### Calculated effective electron mass, formation energy, minimum direct gap and effective hole mass of crystals that contain selenium

The table lists the effective electron mass, formation energy, minimum direct gap and effective hole mass of 16 crystals that contain selenium, calculated with PBE in VASP.

```
crystal	electron mass (mₑ)	formation energy (eV/atom)	minimum direct gap (eV)	hole mass (mₑ)
Mg5Te3Se2 (Cm)	0.18	-1.0150	2.0	0.704
Be4CdSe5 (I-4m2)	0.25	-0.7121	2.3	0.449
SnPb4SeS4 (I4mm)	0.28	-0.5119	0.4	0.233
ZnCdSeS (Cm)	0.11	-0.6725	1.0	0.296
GePSe3 (P2_1/c)	0.74	-0.1379	1.5	1.018
ScBiSeO2 (I4mm)	0.33	-1.8856	1.9	0.464
Zn3CdTeSe3 (Pmm2)	0.07	-0.6071	0.7	0.177
Mg7HgSe2S6 (Cm)	0.25	-1.2189	1.9	0.716
ZnBe3Se4 (P-43m)	0.44	-0.7453	2.8	0.368
Zn7Se5S2 (R3m)	0.11	-0.7246	1.2	0.294
Ag2SnPbSe4 (I-4)	0.41	-0.2790	1.1	0.732
Mg4TeSe2S (Pm)	0.21	-1.1769	1.8	0.524
NaLaHf2Se6 (Amm2)	0.43	-1.2961	0.9	0.620
K6TaNbSe16 (C2)	1.08	-0.7091	0.7	1.406
Zn2Cd3Se3S2 (Cm)	0.09	-0.6623	0.8	0.233
Cd3PbSeS3 (P3m1)	0.26	-0.5524	1.0	0.438
```

On the whole, the effective electron mass and the effective hole mass rose together: crystals whose effective electron mass was larger mostly also had a larger effective hole mass. For ZnBe3Se4 and Mg7HgSe2S6, the relation was reversed: ZnBe3Se4 had the larger effective electron mass (0.44 mₑ, compared with 0.25 mₑ), yet its effective hole mass (0.368 mₑ) was smaller than that of Mg7HgSe2S6 (0.716 mₑ). The mean effective hole mass was 0.274 mₑ among the 5 crystals that contain zinc and 0.664 mₑ among those that did not.